**Results for crystals that contain lanthanum: formation energy, mean nearest-neighbour distance and density**

This table collects calculated formation energy, mean nearest-neighbour distance and density for 12 crystals that contain lanthanum, obtained with revPBE in SIESTA. The column for mean atomic mass is derived from the formula alone.

| crystal | formation energy (eV/atom) | mean atomic mass (u) | mean nearest-neighbour distance (Å) | density (g/cm³) |
|---|---|---|---|---|
| La5Bi3 (P6_3/mcm) | -0.825 | 165.2 | 3.353 | 7.663 |
| LaLuTaAsO8 (Cm) | -2.606 | 58.1 | 1.974 | 7.362 |
| La2HgSnO6 (R-3) | -2.272 | 69.3 | 2.207 | 7.233 |
| LaCuSbCl (R3m) | -0.650 | 89.9 | 2.529 | 3.752 |
| LaCuNCl (R3m) | -1.092 | 63.0 | 2.090 | 4.269 |
| LaBi (NiAs type) | -0.915 | 173.9 | 3.401 | 7.369 |
| LaAgO3 (cubic perovskite) | -1.389 | 59.0 | 2.242 | 6.894 |
| La5Sn3 (P6_3/mcm) | -0.687 | 131.3 | 3.339 | 6.132 |
| LaInPb (I4_1md) | -0.317 | 153.6 | 3.134 | 7.544 |
| CaLa2CrO6 (R-3) | -2.823 | 46.6 | 2.076 | 5.636 |
| LaInBi (I4_1md) | -0.460 | 154.2 | 3.185 | 7.426 |
| LaTaSi2O8 (I-4m2) | -2.786 | 42.0 | 1.764 | 5.703 |

As a tendency, the mean nearest-neighbour distance grows with the mean atomic mass across these crystals. Compare LaLuTaAsO8 and CaLa2CrO6: the mean atomic mass is 58.1 u for LaLuTaAsO8 and 46.6 u for CaLa2CrO6, yet the mean nearest-neighbour distance of LaLuTaAsO8, 1.974 Å, is smaller than that of CaLa2CrO6, 2.076 Å. Of all entries, LaBi has the largest mean nearest-neighbour distance, 3.401 Å, and LaTaSi2O8 the smallest, 1.764 Å.